The following table reports calculated maximum gap near the Fermi level, change in volume per atom and distance to the site's neighbours for 12 point defects in crystals that contain oxygen. The calculations were made with PBE, and VASP was used throughout.

| crystal | crystal structure | defect | max. gap near the Fermi level (eV) | change in volume (%) | mean distance to neighbours (Å) |
|---|---|---|---|---|---|
| SiO2 | I-42d | Ag-doped, cell of 24 atoms | 4.16 | 4.112 | 2.030 |
| HfTiPb2O6 | Pmm2 | 16.7% F | 2.39 | 0.739 | 2.059 |
| Zr3HfO8 | Amm2 | 6.25% N | 2.83 | 0.697 | 2.090 |
| HfO2 | P4_2/nmc | In-doped, cell of 24 atoms | 3.91 | 1.870 | 2.142 |
| SrTiO3 | Imma | 8.33% F | 2.05 | 1.284 | 2.147 |
| BaZrO3 | R-3m | 25% Bi, −2% biaxial strain in the (111) plane | 1.42 | 2.263 | 2.184 |
| HfSnO4 | Cmmm | Bi-doped, +1.6% biaxial strain in the (100) plane, cell of 24 atoms | 1.50 | 1.548 | 2.243 |
| La5YO9 | P3m1 | 6.67% Zr | 3.66 | -1.744 | 2.257 |
| SnO2 | rutile | 25% F, +3% biaxial strain in the (001) plane | 0.24 | 6.664 | 2.269 |
| In2CdO4 | spinel | Pb-doped, cell of 28 atoms | 0.45 | 2.045 | 2.294 |
| CeO2 | fluorite | 25% N | 1.16 | 1.799 | 2.385 |
| KNbO3 | R3m | 25% Sr | 1.71 | -2.108 | 2.811 |

The largest distance to the site's neighbours in the table belongs to KNbO3 with 25% Sr (2.811 Å). The smallest is that of Ag-doped SiO2 (2.030 Å). Taken as a whole, the table shows a smaller maximum gap near the Fermi level for crystals whose distance to the site's neighbours is larger. The tendency does not hold for La5YO9 with 6.67% Zr and SrTiO3 with 8.33% F. With a distance to the site's neighbours of 2.257 Å, La5YO9 with 6.67% Zr lies above SrTiO3 with 8.33% F at 2.147 Å, yet the maximum gap near the Fermi level of La5YO9 with 6.67% Zr is larger, with 3.66 eV against 2.05 eV. Although the distance to the site's neighbours of Bi-doped HfSnO4 (2.243 Å) is close to that of La5YO9 with 6.67% Zr (2.257 Å), their maximum gaps near the Fermi level differ markedly: 1.50 eV against 3.66 eV.